### Results for films that contain silicon, electron affinity, minimum direct gap and ionisation energy

Below are electron affinity, minimum direct gap and ionisation energy for 6 films that contain silicon. Every value comes from AM05 calculations done in SIESTA. For the structures, a prior PBE relaxation was used.

| crystal | crystal structure | film | electron affinity (eV) | minimum direct gap (eV) | ionisation energy (eV) |
|---|---|---|---|---|---|
| SiO2(110) | I-4 | 6.3 Å | 4.62 | 3.5 | 8.2 |
| Si2Ge(001) | C2/c | 12.9 Å, H-capped | 3.59 | 0.7 | 4.3 |
| Si2GeSn(11-20) | P3m1 | 6.1 Å, H-capped | 3.03 | 2.1 | 4.9 |
| TiSi3C4(11-20) | P3m1 | 6.3 Å | 3.65 | 1.0 | 4.7 |
| SiC(10-10) | P6_3mc | 10.7 Å, H-capped | 2.43 | 2.5 | 4.9 |
| ZnSiO3(100) | C2/m | 17.8 Å | 4.87 | 1.4 | 6.2 |

Sorting by minimum direct gap roughly sorts by ionisation energy as well, with a larger minimum direct gap usually meaning a higher ionisation energy. An exception is SiC(10-10) against ZnSiO3(100). Its minimum direct gap is larger (2.5 eV against 1.4 eV), yet its ionisation energy is lower (4.9 eV against 6.2 eV). SiO2(110) has the largest minimum direct gap of the set, 3.5 eV, while the smallest minimum direct gap is that of Si2Ge(001), 0.7 eV.